**Calculated band gap and mean nearest-neighbour distance of sheets that contain germanium**

Calculations with PBEsol in GPAW 26.7.0 give the band gap and mean nearest-neighbour distance of the 13 sheets that contain germanium shown in the table.

| crystal | band gap (eV) | mean nearest-neighbour distance (Å) |
|---|---|---|
| Ge2TeN2 | 0.0 | 2.115 |
| MnGeP2Se6 | 0.5 | 2.315 |
| GeSnBi2Sb2Te8 | 0.2 | 2.957 |
| Mo2GeO2 | 0.0 | 1.979 |
| Ge2TeS | 0.7 | 2.500 |
| ScGeBiS4 | 1.1 | 2.622 |
| TiGeO3 | 1.7 | 1.930 |
| Ge2Sn2TeSe3S4 | 0.0 | 2.528 |
| CdGeCl6 | 2.7 | 2.350 |
| HgGeBr5Cl | 1.5 | 2.478 |
| Ge3Sb6Te9SeS2 | 0.2 | 2.884 |
| ZnGeSe2 | 0.7 | 2.456 |
| CdGeBr2Cl4 | 2.2 | 2.397 |

Across the table, band gap does not follow mean nearest-neighbour distance in any evident way. TiGeO3 has the smallest mean nearest-neighbour distance (1.930 Å), and GeSnBi2Sb2Te8 the largest (2.957 Å).